**Crystals of space group Pnnm: minimum direct gaps**

Calculations with G0W0@PBE in ABINIT 10.8.3 provided the minimum direct gaps for the 6 crystals of space group Pnnm in the following table. With PBEsol, the crystal structures had been relaxed prior to the calculations reported here. The mean atomic mass is not a result of the calculations but follows directly from the formula.

\begin{tabular}{lrr}
\hline
crystal & minimum direct gap (eV) & mean atomic mass (u) \\
\hline
RuSe2 & 1.15 & 86.3 \\
CaBr2 & 6.86 & 66.6 \\
CaI2 & 5.51 & 98.0 \\
CaCl2 & 8.57 & 37.0 \\
SrCl2 & 8.00 & 52.8 \\
RuS2 & 1.29 & 55.1 \\
\hline
\end{tabular}

In general, a larger minimum direct gap goes with a lower mean atomic mass in this table, though not in every case. One case against the tendency: CaBr2, with a larger minimum direct gap than RuS2 (6.86 eV against 1.29 eV), has a mean atomic mass of 66.6 u, which is higher than the 55.1 u of RuS2. Replacing one element by the next heavier member of its group lowers the minimum direct gap each time: CaCl2 8.57 eV, CaBr2 6.86 eV, CaI2 5.51 eV. Of all entries, CaCl2 has the largest minimum direct gap (8.57 eV) and RuSe2 the smallest (1.15 eV). Averaged over the 3 crystals that contain calcium, the minimum direct gap is 6.98 eV, compared with 3.48 eV for the rest.